## Films that contain lead: ionisation energy, band gap and electron affinity

This table lists the ionisation energy, band gap and electron affinity of 14 films that contain lead. All values were calculated with LAK in VASP 6.6.1. The structures used here are not relaxed with the same method. They were relaxed earlier with PBE.

```
crystal           crystal structure                     film  ionisation energy (eV)  band gap (eV)  electron affinity (eV)
CaPbO2(100)                    Pmma                    4.9 Å                    3.81           2.46                    1.35
SnPbTeSe(11-20)                 R3m                    6.7 Å                    4.48           0.55                    3.93
Na6HgPb2O6(110)                   –   7 Å, Pb at the surface                    4.50           1.45                    3.06
PbS(110)                  rock salt                   10.6 Å                    4.53           0.43                    4.10
SnPb2Se2S(11-20)               P3m1                    8.6 Å                    4.58           1.31                    3.27
Pb3TeSe2(100)                  Immm                    8.9 Å                    4.67           1.07                    3.60
PbSe(110)                 rock salt                   13.1 Å                    4.90           1.40                    3.51
Pb2TeSe(11-20)                 R-3m                    9.0 Å                    4.95           1.37                    3.58
Pb2SeS(11-20)                  R-3m                    4.3 Å                    4.97           1.97                    3.00
Pb6SeS5(10-10)                P-3m1                   11.1 Å                    5.05           1.23                    3.83
MgPbO2(100)                  P4/nmm                    9.6 Å                    5.15           1.55                    3.60
CdPbTeSe(11-20)                 R3m                    8.7 Å                    5.34           2.09                    3.25
TiSnPb2O6(100)                 I4/m                   11.4 Å                    6.21           2.46                    3.74
Ca3Pb2Br10(001)                   –  11 Å, Pb at the surface                    6.47           3.44                    3.03
```

- The band gap ranges from 0.43 eV for PbS(110) to 3.44 eV for Ca3Pb2Br10(001).
- As a rule, the electron affinity is smaller where the band gap is larger. This is a tendency, not a strict law.
- TiSnPb2O6(100) and SnPb2Se2S(11-20) go against this tendency. TiSnPb2O6(100) has the larger band gap of the two (2.46 eV against 1.31 eV), yet its electron affinity (3.74 eV) is larger than that of SnPb2Se2S(11-20) (3.27 eV).